The table below has 15 films that contain fluorine in it. The columns are electron affinity, band gap and mean nearest-neighbour distance. None of it is measured. It all comes from PBE runs in GPAW 26.7.0.

| crystal | crystal structure | film | electron affinity (eV) | band gap (eV) | mean nearest-neighbour distance (Å) |
|---|---|---|---|---|---|
| SrF2(311) | fluorite | 5.3 Å | 1.444 | 4.71 | 2.3199 |
| K2SiF6(110) | – | 12 Å, F at the surface | 1.569 | 6.69 | 1.9709 |
| SrMgF4(010) | Cmc2_1 | 22.1 Å | 1.595 | 6.34 | 2.0718 |
| Na2ClF(110) | P4/mmm | 8.0 Å | 1.737 | 4.97 | 2.4736 |
| Cs2GeF6(110) | Fm-3m | 13.0 Å | 2.202 | 5.80 | 2.1300 |
| CaMgF4(010) | Cmmm | 7.1 Å | 2.501 | 6.02 | 2.0627 |
| LuF3(0001) | P-3c1 | 3.4 Å | 2.658 | 5.83 | 2.2596 |
| KAlF4(100) | I-4m2 | 7.3 Å | 2.675 | 6.39 | 1.8757 |
| BaZnPF(100) | P4/nmm | 4.2 Å | 2.858 | 1.22 | 2.4775 |
| KNaGeF6(110) | F-43m | 11.7 Å | 3.067 | 5.25 | 1.9795 |
| K2PtF6(10-10) | P-3m1 | 5.1 Å | 3.147 | 2.41 | 2.1456 |
| YTeF(100) | P4/nmm | 10.1 Å | 3.405 | 0.97 | 2.5991 |
| HfNF(100) | Pmn2_1 | 5.0 Å | 3.674 | 2.18 | 1.9961 |
| Cd2SnF6(100) | I4/mmm | 5.9 Å | 4.112 | 1.67 | 2.3207 |
| CdF2(111) | fluorite | 15.9 Å | 5.239 | 3.02 | 2.3703 |

For the electron affinity, the two ends are CdF2(111) at 5.239 eV and SrF2(311) at 1.444 eV. Put the electron affinity next to the band gap. Mostly, when one goes up, the other goes down. The trend isn't perfect. Compare KAlF4(100) with SrF2(311). Electron affinity: 2.675 eV and 1.444 eV. Band gap: 6.39 eV and 4.71 eV. So KAlF4(100) has the larger electron affinity, but its band gap is larger.